## Maximum atomic spin moments of crystals of space group P6_3/mmc that contain oxygen

We calculated the maximum atomic spin moments of 10 crystals of space group P6_3/mmc that contain oxygen with r2SCAN, using VASP, and collected the results in the table. The structures themselves were relaxed with PBE+U, not with the method used for the values. The mean atomic mass is not a calculated result. It follows directly from the formula.

| crystal | max. spin moment of an atom (μB) | mean atomic mass (u) |
|---|---|---|
| KMnBO3 | 4.6 | 25.5 |
| Mn4InFeO7 | 4.5 | 38.6 |
| Mg4GaFeO7 | 4.2 | 25.8 |
| MnZn4InO7 | 3.8 | 41.8 |
| Cr2Cd4O7 | 3.1 | 51.2 |
| Cs2MnSn3O9 | 2.9 | 54.7 |
| Ba3CrIr2O9 | 2.7 | 66.2 |
| Ba3NiRe2O9 | 1.7 | 65.8 |
| Ba3NiIr2O9 | 1.7 | 66.6 |
| Ba3LuV2O9 | 0.5 | 55.5 |

In most cases a crystal with a larger maximum atomic spin moment than another has a lower mean atomic mass. An exception is Ba3CrIr2O9: its maximum atomic spin moment is larger than that of Ba3LuV2O9 (2.7 μB against 0.5 μB), yet its mean atomic mass is higher (66.2 u against 55.5 u).

The largest maximum atomic spin moment in the table belongs to KMnBO3 (4.6 μB), the smallest to Ba3LuV2O9 (0.5 μB). The 4 crystals that contain barium have a mean maximum atomic spin moment of 1.6 μB, the others one of 3.9 μB.